## Density, density of states near the Fermi level and formation energy of crystals that contain zinc

Listed below are 10 crystals that contain zinc with their density, density of states near the Fermi level and formation energy, all calculated with r2SCAN using the unnamed plane-wave code.

| crystal | density (g/cm³) | DOS within 0.2 eV of the Fermi level (states/eV per atom) | formation energy (eV/atom) |
|---|---|---|---|
| LaZnAl (P-6m2) | 5.336 | 0.857 | -0.4426 |
| Zn2CdCu (P4/mmm) | 8.524 | 0.183 | 0.0140 |
| MgZn3Bi2S (P4/mmm) | 6.190 | 0.336 | 0.1041 |
| ZnAgPt2 (P4/mmm) | 15.338 | 0.307 | -0.3383 |
| Zn2Si (antifluorite) | 5.296 | 0.192 | 0.1139 |
| Y4Zn2CuIr (R-3m) | 7.217 | 0.485 | -0.5120 |
| Zn3Ag3Sn2 (Pmm2) | 8.398 | 0.271 | 0.1152 |
| ZnSnO2 (P-4m2) | 5.963 | 0.058 | -1.1263 |
| Zn2Ag (I4/mcm) | 7.841 | 0.271 | 0.1603 |
| HfZn3 (Fm-3m) | 9.902 | 0.260 | -0.0821 |

Within this table, the formation energy cannot be read from the density of states near the Fermi level.